# Sheets that contain selenium: band gap, ionisation energy and electron affinity

None of the values below were measured. The band gap, ionisation energy and electron affinity of these 6 sheets that contain selenium were calculated with rev-vdW-DF2 in CP2K. The atoms sit where a prior relaxation with r2SCAN+D3(BJ) placed them.

```
crystal              form  band gap (eV)  ionisation energy (eV)  electron affinity (eV)
ZrHf3Se3S5   single layer           0.79                    6.15                     5.4
Ga3In3Se4S2  single layer           1.56                    5.91                     4.4
MoSeS        single layer           1.55                    5.76                     4.2
GaInSeS          2 layers           1.52                    5.53                     4.0
WMoSe4           2 layers           1.26                    5.20                     3.9
WMo2Se6      single layer           1.49                    5.39                     3.9
```

No clear pattern links band gap and ionisation energy among these crystals.